The table below lists the effective hole mass and effective electron mass of 16 crystals of three elements, all calculated with PBE+D3 in Quantum ESPRESSO. Each crystal structure was first relaxed with PBEsol, and the calculations started from these geometries.

```
crystal	hole mass (mₑ)	electron mass (mₑ)
AlAgCl4 (P-42c)	1.652	0.449
KNa2Cl3 (Immm)	1.491	0.419
LaTeF (P4/nmm)	0.384	0.392
AlInP2 (R3m)	0.258	0.326
Al2AsP (R3m)	0.285	0.321
Al2AsP (P-4m2)	0.290	0.297
Ga2HgS4 (Ama2)	0.424	0.214
Mg6Te5Se (Cm)	0.443	0.182
InAlN2 (Cm)	0.476	0.163
Li5PO (F-43m)	0.338	0.155
Li5SbO (F-43m)	0.263	0.133
Al3Sb2As (P3m1)	0.186	0.101
Zn6Te5Se (Cm)	0.199	0.097
Li5AsO (F-43m)	0.223	0.091
Ga2AsP (P-4m2)	0.150	0.076
Cd6Te5Se (Cm)	0.149	0.060
```

The effective hole mass is largest for AlAgCl4, at 1.652 mₑ, and smallest for Cd6Te5Se, at 0.149 mₑ. Compare the effective electron mass with the effective hole mass: where one is larger, the other is usually larger too.

AlInP2 and InAlN2 go against this. The effective electron mass is larger for AlInP2 (0.326 mₑ) than for InAlN2 (0.163 mₑ), whereas the effective hole mass of AlInP2, 0.258 mₑ, is smaller than that of InAlN2, 0.476 mₑ. Along Li5PO 0.338 mₑ, Li5AsO 0.223 mₑ, Li5SbO 0.263 mₑ, where a single element is replaced by the next one down its group, the effective hole mass does not move steadily in one direction.